Calculated distance to the site's neighbours, change in volume per atom and maximum gap near the Fermi level of sulfur-doped crystals

This entry collects calculated values of the distance to the site's neighbours, change in volume per atom and maximum gap near the Fermi level for 19 sulfur-doped crystals. All calculations were carried out in the unnamed code at the PBEsol level.

| crystal | crystal structure | defect | mean distance to neighbours (Å) | change in volume (%) | max. gap near the Fermi level (eV) |
|---|---|---|---|---|---|
| K5CuSb2 | R-3m | S-doped, +1.2% biaxial strain in the (0001) plane, cell of 32 atoms | 2.157 | -0.5 | 0.62 |
| NiO | R-3m | S-doped, cell of 28 atoms | 2.170 | 3.2 | 0.45 |
| ZnGeO3 | R3c | S-doped, cell of 40 atoms | 2.195 | 3.6 | 1.07 |
| K2PtCl4 | P4/mmm | S-doped, cell of 28 atoms | 2.205 | 0.5 | 1.19 |
| Sr2NbAlO6 | Fm-3m | S-doped, cell of 40 atoms | 2.229 | 3.7 | 2.51 |
| Li7TaO6 | R3 | S-doped, cell of 56 atoms | 2.292 | 3.8 | 3.72 |
| Al4Bi2O9 | Pbam | S-doped, cell of 30 atoms | 2.323 | 3.8 | 2.36 |
| MgGeN2 | R-3m | S-doped, cell of 28 atoms | 2.345 | 6.5 | 1.68 |
| AlGa3P2N2 | Cm | S-doped, cell of 32 atoms | 2.390 | 3.9 | 0.47 |
| LiNbO3 | R-3 | S-doped, cell of 40 atoms | 2.391 | 3.6 | 2.84 |
| Ba2SnO4 | I4/mmm | S-doped, cell of 35 atoms | 2.399 | 4.2 | 2.41 |
| Sc2InN3 | P-3m1 | S-doped, cell of 24 atoms | 2.418 | 4.1 | 0.81 |
| Ga2AsP | Pm | S-doped, cell of 24 atoms | 2.458 | 0.3 | 0.59 |
| Sr2SnO4 | Cmce | S-doped, cell of 28 atoms | 2.460 | 5.6 | 2.08 |
| Al4CdP4Se | R3m | S-doped, cell of 40 atoms | 2.467 | -0.6 | 1.47 |
| MgSe | zinc blende | S-doped, cell of 54 atoms | 2.475 | -0.5 | 2.53 |
| Al3Ga2InAs3P3 | Cm | S-doped, cell of 36 atoms | 2.493 | 0.2 | 1.06 |
| CaSnO3 | R-3 | S-doped, cell of 40 atoms | 2.507 | 2.7 | 2.56 |
| Sr3SiO | Pnma | S-doped, cell of 40 atoms | 2.779 | 4.0 | 0.51 |

For this set of crystals, knowing the maximum gap near the Fermi level gives little indication of the change in volume per atom. Although the maximum gap near the Fermi level of S-doped MgSe (2.53 eV) is close to that of S-doped CaSnO3 (2.56 eV), their change in volume per atom values, -0.5 % and 2.7 %, are distinctly different.